### Calculated degree of spin polarisation near the Fermi level, Fermi velocity and net spin moment per atom for crystals that contain silicon

GPAW 26.7.0 calculations with r2SCAN gave the degree of spin polarisation near the Fermi level, Fermi velocity and net spin moment per atom of the 8 crystals that contain silicon set out in the table.

| crystal | structure | degree of spin polarisation (%) | mean Fermi velocity (×10⁵ m/s) | net moment per atom (μB) |
|---|---|---|---|---|
| MnSi2 | fluorite | 37 | 5.96 | 0.713 |
| MnCo2Si | Heusler | 99 | 5.67 | 1.250 |
| NiMoSi | half-Heusler | 36 | 1.73 | 0.625 |
| Ru2ReSi | Heusler | 88 | 2.54 | 0.706 |
| Fe3Si | Fm-3m | 44 | 4.08 | 1.667 |
| TiVSi | half-Heusler | 5 | 3.17 | 1.428 |
| Co2RuSi | Heusler | 27 | 5.15 | 1.218 |
| Co2NiSi | Heusler | 56 | 3.21 | 0.813 |

The degree of spin polarisation near the Fermi level is highest for MnCo2Si (99 %) and lowest for TiVSi (5 %). No obvious pattern links the degree of spin polarisation near the Fermi level of these crystals to their Fermi velocity.